Films that contain tantalum, with calculated density of states near the Fermi level and work function

This table lists the density of states near the Fermi level and work function of 10 films that contain tantalum. All values were calculated with optB86b-vdW in VASP 6.6.1. The atomic positions and cell shapes were taken from a prior relaxation with PBEsol.

```
crystal          crystal structure                     film  DOS within 0.2 eV of the Fermi level (states/eV per atom)  work function (eV)
Ta3Nb2C5(110)                    –   8 Å, Nb at the surface                                                        0.5                4.02
Ta2N(110)                 I4_1/amd                    4.6 Å                                                        0.8                4.05
TaSiSn(0001)                     –   9 Å, Sn at the surface                                                        0.7                4.29
TaAlGa2(100)                     –   8 Å, Al at the surface                                                        0.5                4.61
TaNbC2(110)                 P4/mmm                    8.9 Å                                                        0.4                3.72
Ta5Ga9Cd6(100)                   –  10 Å, Cd at the surface                                                        0.6                4.54
TaNbWP3(10-10)                   –   10 Å, W at the surface                                                        0.6                4.77
Ta2AlGa4Sn(100)                  –   8 Å, Sn at the surface                                                        0.4                4.46
TaGa3(100)                       –  10 Å, Ga at the surface                                                        0.4                4.61
Ta2NbP3(10-10)                   –  10 Å, Ta at the surface                                                        0.5                4.39
```

Within this set, there is no clear link between density of states near the Fermi level and work function. The mean work function is 4.55 eV among the 4 crystals that contain gallium and 4.21 eV among the others.